9 films that contain phosphorus. Columns: band gap, electron affinity and ionisation energy. Values calculated with AM05, run in SIESTA. Crystal structures were relaxed with r2SCAN before these calculations.

| crystal | crystal structure | film | band gap (eV) | electron affinity (eV) | ionisation energy (eV) |
|---|---|---|---|---|---|
| Ca2PI(11-20) | R-3m | 8.6 Å | 1.685 | 1.7 | 3.37 |
| BaZn2P2(100) | I4/mmm | 7.9 Å | 0.326 | 3.3 | 3.62 |
| Al4GaAsP4(11-20) | R3m | 3.9 Å | 2.174 | 3.5 | 5.69 |
| Ga2InP3(10-10) | P6_3mc | 10.2 Å | 1.124 | 3.7 | 4.87 |
| Al2InPN2(11-20) | P3m1 | 5.2 Å | 0.562 | 4.3 | 4.91 |
| ZnSiAsP(010) | Cc | 7.7 Å | 0.779 | 4.4 | 5.17 |
| OsP2(010) | Pnnm | 17.7 Å | 0.610 | 4.7 | 5.33 |
| AlGa4P5(11-20) | R3m | 5.8 Å | 0.452 | 4.9 | 5.36 |
| BP(110) | zinc blende | 11.2 Å | 0.150 | 5.3 | 5.43 |

In most rows a higher ionisation energy goes with a larger electron affinity. Al4GaAsP4(11-20) vs ZnSiAsP(010): the ionisation energy of Al4GaAsP4(11-20) is higher (5.69 eV vs 5.17 eV), its electron affinity smaller (3.5 eV vs 4.4 eV). Contrary to the trend. Of all entries, BP(110) has the largest electron affinity and Ca2PI(11-20) the smallest (5.3 eV and 1.7 eV).